### Shear modulus and volume per atom of crystals of space group Cmcm

For 9 crystals of space group Cmcm, shear modulus and volume per atom were calculated with r2SCAN using the unnamed plane-wave code and are tabulated below.

| crystal | shear modulus (GPa) | volume per atom (Å³) |
|---|---|---|
| Hf3AlN | 107.7 | 16.62 |
| Al2Ru | 101.1 | 13.75 |
| Zr2HfAlN | 98.9 | 17.22 |
| HfSi2 | 98.8 | 16.19 |
| Zr3AlN | 97.6 | 17.50 |
| Si | 52.4 | 21.70 |
| ThGa | 47.1 | 25.73 |
| ThAu | 23.6 | 26.09 |
| ThIr | 22.4 | 23.45 |

The volume per atom ranges from 13.75 Å³ for Al2Ru to 26.09 Å³ for ThAu. Crystals with a larger volume per atom mostly have a lower shear modulus. The trend does not hold for Hf3AlN and Al2Ru. Hf3AlN has the larger volume per atom, 16.62 Å³ against 13.75 Å³, but its shear modulus is higher, 107.7 GPa against 101.1 GPa. Mean volume per atom: 25.09 Å³ for the 3 crystals that contain thorium, 17.16 Å³ for the rest.